**The minimum direct gap, electron affinity and ionisation energy of films with (10-10) faces that contain nitrogen, as calculated**

The following table holds calculated values of the minimum direct gap, electron affinity and ionisation energy for 9 films with (10-10) faces that contain nitrogen. The calculations were done with PBE in GPAW. The calculations were done on structures that had previously been relaxed with PBEsol.

```
crystal         crystal structure                     film  minimum direct gap (eV)  electron affinity (eV)  ionisation energy (eV)
BN(10-10)                wurtzite                   11.0 Å                    4.649                     2.6                   6.421
Sc2GaN3(10-10)              P-3m1                    5.4 Å                    2.153                     3.2                   5.213
AlGa2N3(10-10)                  –   8 Å, Al at the surface                    1.959                     3.6                   5.443
Ga2BN3(10-10)                   –    8 Å, B at the surface                    2.143                     3.8                   5.986
GaN(10-10)                      –  14 Å, Ga at the surface                    1.754                     4.0                   5.734
Ga4InN5(10-10)                  –  14 Å, In at the surface                    0.600                     4.2                   4.762
Ga2InN3(10-10)                  –   8 Å, In at the surface                    0.348                     4.4                   4.765
Ga3As2N(10-10)                  –   10 Å, N at the surface                    0.186                     4.7                   4.871
InN(10-10)               wurtzite                    9.2 Å                    0.333                     4.7                   5.080
```

- The mean electron affinity is 4.4 eV among the 3 crystals that contain indium and 3.6 eV among the others.
- Where the electron affinity is larger, the minimum direct gap is mostly smaller.
- An exception is seen with Ga2BN3(10-10) and AlGa2N3(10-10): Ga2BN3(10-10) has the larger electron affinity (3.8 eV against 3.6 eV), yet its minimum direct gap (2.143 eV) is larger than that of AlGa2N3(10-10) (1.959 eV).